# Table of density, mean nearest-neighbour distance and density of states near the Fermi level for crystals of space group I4/mmm

Below are the calculated density, mean nearest-neighbour distance and density of states near the Fermi level of 9 crystals of space group I4/mmm. All values come from PBEsol calculations in SIESTA.

| crystal | density (g/cm³) | mean nearest-neighbour distance (Å) | DOS within 0.2 eV of the Fermi level (states/eV per atom) |
|---|---|---|---|
| Ag | 10.603 | 2.8028 | 0.273 |
| Zr2Ti3N5 | 6.260 | 2.1335 | 0.411 |
| BaIn4 | 6.679 | 3.0612 | 0.256 |
| Sr2CuO4 | 5.539 | 2.0816 | 0.733 |
| ScCo2Si2 | 5.447 | 2.3603 | 0.521 |
| Ti3Ru4 | 9.109 | 2.5657 | 1.040 |
| In4Ag3 | 8.959 | 3.0056 | 0.330 |
| CaAg3 | 7.697 | 2.9825 | 0.385 |
| LaNi2P2 | 7.040 | 2.4388 | 0.369 |

In general, the mean nearest-neighbour distance is smaller where the density of states near the Fermi level is higher. Ti3Ru4 does not follow this tendency: its density of states near the Fermi level is higher than that of Zr2Ti3N5 (1.040 states/eV per atom compared with 0.411 states/eV per atom), yet its mean nearest-neighbour distance is larger (2.5657 Å compared with 2.1335 Å). A mean density of states near the Fermi level of 0.329 states/eV per atom is found for the 3 crystals that contain silver, against 0.555 states/eV per atom for the remaining ones.